### A comparison of elastic constant C33 and minimum direct gap in crystals that contain oxygen

In the following table, 11 crystals that contain oxygen are compared by their elastic constant C33 and minimum direct gap. These values come from calculations with PBEsol+U in the unnamed code.

```
crystal     structure  C33 (GPa)  minimum direct gap (eV)
HfTiPb2O6        P4mm     136.54                     2.77
Mg3Zn2CdO6       P31m     164.10                     1.56
KLaZr2O6       P4/mmm     346.81                     3.19
Ba2ZrTiO6      P4/mmm     322.55                     2.38
CuScO2           R-3m     378.27                     3.07
KLaSn2O6       P4/mmm     300.58                     2.05
Ba2ZrHfO6      P4/mmm     333.06                     3.43
ScAuO2           R-3m     385.04                     1.79
SrCeO3           P3m1     125.93                     2.39
Ba2ZrSnO6      P4/mmm     308.10                     2.64
ScAgO2           R-3m     356.63                     2.69
```

For this set of crystals, the elastic constant C33 does not follow the minimum direct gap in any obvious way. With 2.38 eV and 2.39 eV, Ba2ZrTiO6 and SrCeO3 are very close in minimum direct gap. Their elastic constant C33, however, is 322.55 GPa for Ba2ZrTiO6 and 125.93 GPa for SrCeO3.

These results do not show whether each crystal can be produced in practice, and some of the structures exist only on paper.